# Data on films that contain magnesium: ionisation energy and minimum direct gap

This table collects calculated ionisation energy and minimum direct gap for 7 films that contain magnesium, obtained with r2SCAN+D4 as implemented in VASP. Geometries come from an earlier relaxation with PBEsol.

| crystal | crystal structure | film | ionisation energy (eV) | minimum direct gap (eV) |
|---|---|---|---|---|
| Mg3H2Cl4(100) | I4/mmm | 14.6 Å | 7.8 | 4.519 |
| MgZn2S3(100) | I-4m2 | 5.8 Å | 6.2 | 3.055 |
| MgZnTe2(11-20) | R3m | 8.8 Å | 5.8 | 2.670 |
| Sr2MgH6(10-10) | P-3m1 | 18.7 Å | 3.0 | 2.246 |
| MgHg2SeS2(11-20) | P3m1 | 8.4 Å | 6.0 | 1.579 |
| CaLi4MgSi2(11-20) | R3m | 11.2 Å | 3.7 | 0.376 |
| Mg2ZnO3(10-10) | P-3m1 | 10.4 Å | 4.0 | 0.359 |

Crystals with a higher ionisation energy mostly have a larger minimum direct gap as well. This does not hold for Mg2ZnO3(10-10) and Sr2MgH6(10-10). The ionisation energy of Mg2ZnO3(10-10) is higher (4.0 eV against 3.0 eV), while its minimum direct gap is smaller (0.359 eV against 2.246 eV).